For 13 crystals of space group R3m, the minimum optical phonon frequency, elastic constant C44 and volume per atom were computed with PET-OMAD-S using UPET 0.3.1, and the results are given in the table.

| crystal | min. optical phonon at Γ (cm⁻¹) | C44 (GPa) | volume per atom (Å³) |
|---|---|---|---|
| HfVCN | 167 | 180 | 10.2 |
| HfTi3CN3 | 120 | 193 | 10.0 |
| TaNb2WC4 | 77 | 183 | 10.8 |
| AgAuSn | 66 | 11 | 19.7 |
| BeCdSeS | 64 | 23 | 20.6 |
| Si8GeSn | 44 | 35 | 21.5 |
| In3BP4 | 42 | 29 | 21.8 |
| CdSnAsN | 42 | 14 | 20.9 |
| TaGaGeC | 38 | 10 | 16.8 |
| AlInBiAs | 36 | 18 | 30.0 |
| Zn3Al2Pt3 | 34 | 16 | 15.7 |
| Sn2Pb5Se2S5 | 25 | 45 | 25.9 |
| AlGa3Bi4 | 20 | 15 | 31.8 |

- Of the crystals listed, HfVCN has the highest minimum optical phonon frequency, at 167 cm⁻¹, and AlGa3Bi4 has the lowest, at 20 cm⁻¹.
- There is a general tendency for the volume per atom to be smaller when the minimum optical phonon frequency is higher.
- The tendency does not hold for Si8GeSn and Zn3Al2Pt3: Si8GeSn has the higher minimum optical phonon frequency of the two, 44 cm⁻¹ against 34 cm⁻¹, but its volume per atom, 21.5 Å³, is larger than that of Zn3Al2Pt3, 15.7 Å³.
- Taken as a group, the 3 crystals that contain nitrogen average 110 cm⁻¹ in minimum optical phonon frequency. The others average 45 cm⁻¹.

Whether every one of these crystals can actually be made is not settled by such calculations. Some are known only on paper.